Calculated gap between filled and empty levels and defect formation energy for point defects in crystals that contain gallium

We look at 9 point defects in crystals that contain gallium in this table. The gap between filled and empty levels and defect formation energy were calculated with PBE+D3(BJ), using GPAW 26.7.0.

```
crystal    crystal structure                                                                     defect  gap between filled and empty levels (eV)  defect formation energy (eV)
GaInSe2                P-6m2                                        In-on-Ga antisite, cell of 32 atoms                                       0.4                           0.2
Ga4SeS3                 P3m1                           Se-on-S antisite (site 1 of 3), cell of 32 atoms                                       1.3                           0.3
GaS                     R-3m     Ga vacancy, +2.4% biaxial strain in the (0001) plane, cell of 63 atoms                                       0.0                           1.1
GaTlSeS                 P3m1                                 S vacancy (next to 3 Tl), cell of 31 atoms                                       0.3                           1.4
Ga3InTe4                P3m1                                        Te-on-In antisite, cell of 32 atoms                                       0.0                           1.7
Ga3InSe4                P3m1  In interstitial, −1% biaxial strain in the (0001) plane, cell of 33 atoms                                       0.0                           2.0
Al3Ga5Se8               P3m1                                 Al vacancy (site 1 of 3), cell of 47 atoms                                       0.0                           2.3
Ga4TeSe3                P3m1                          Ga-on-Se antisite (site 2 of 3), cell of 32 atoms                                       0.0                           2.7
LaGaTe3                 P3m1                                               La vacancy, cell of 34 atoms                                       0.0                           5.7
```

The La vacancy in LaGaTe3 has the highest defect formation energy in the table, at 5.7 eV. The In-on-Ga antisite in GaInSe2 has the lowest defect formation energy, at 0.2 eV. Compare the defect formation energy with the gap between filled and empty levels. On the whole, a higher defect formation energy comes with a smaller gap between filled and empty levels. The tendency does not always hold. For the Se-on-S antisite in Ga4SeS3 the defect formation energy is 0.3 eV, for the In-on-Ga antisite in GaInSe2 it is 0.2 eV. The gap between filled and empty levels of the Se-on-S antisite in Ga4SeS3 is 1.3 eV, which is larger than the 0.4 eV of the In-on-Ga antisite in GaInSe2. Each defect is neutral. Its energy is counted for atoms exchanged with the pure elements.